# Point defects in crystals that contain mercury: maximum shift of a host atom and outward shift of the neighbours

The following table contains calculated values of maximum shift of a host atom and outward shift of the neighbours for 12 point defects in crystals that contain mercury. The calculations were carried out in LAMMPS 22 Jul 2025 with Stillinger-Weber.

\begin{tabular}{lrrrr}
\hline
crystal & crystal structure & defect & max. shift of a host atom (Å) & mean outward shift of neighbours (Å) \\
\hline
Hg2SeS & P3m1 & S-on-Se antisite, cell of 36 atoms & 0.076 & -0.07 \\
HgZnTe2 & R3m & Zn vacancy, +2.4\% biaxial strain in the (0001) plane, cell of 27 atoms & 1.103 & -0.27 \\
Zn2CdHgS4 & P3m1 & Cd-on-Zn antisite (site 1 of 2), +2.4\% biaxial strain in the (0001) plane, cell of 32 atoms & 0.148 & 0.12 \\
Zn3Hg2SeS4 & R3m & Se-on-S antisite (next to 1 Hg and 3 Zn), cell of 30 atoms & 0.123 & 0.07 \\
Zn4HgSe2S3 & R3m & Hg-on-Zn antisite (site 4 of 4), cell of 30 atoms & 0.134 & 0.12 \\
Hg3TeS2 & P3m1 & Hg-on-Te antisite, cell of 24 atoms & 0.527 & 0.19 \\
ZnHgSeS & R3m & Se-on-S antisite, cell of 28 atoms & 0.084 & 0.07 \\
Zn3Hg2S5 & R3m & Hg-on-S antisite (site 2 of 5), cell of 30 atoms & 0.121 & 0.11 \\
HgCdTe2 & R3m & Te vacancy (next to 3 Cd and 1 Hg), cell of 31 atoms & 2.878 & -0.76 \\
Cd4HgTe4Se & Imm2 & Cd vacancy (next to 1 Se and 3 Te), cell of 29 atoms & 0.565 & -0.35 \\
Cd2HgSe3 & P3m1 & Cd vacancy (site 2 of 2), cell of 23 atoms & 0.004 & 0.00 \\
Zn2HgTe2Se & P3m1 & Hg-on-Te antisite (next to 4 Zn), cell of 24 atoms & 0.053 & -0.04 \\
\hline
\end{tabular}

- The smallest outward shift of the neighbours in this set, -0.76 Å, belongs to the Te vacancy in HgCdTe2, and the largest outward shift of the neighbours, 0.19 Å, belongs to the Hg-on-Te antisite in Hg3TeS2.
- In this table, maximum shift of a host atom and outward shift of the neighbours are not related in any clear way.
- For the 7 crystals that contain sulfur, the outward shift of the neighbours averages 0.09 Å. The remaining crystals average -0.28 Å.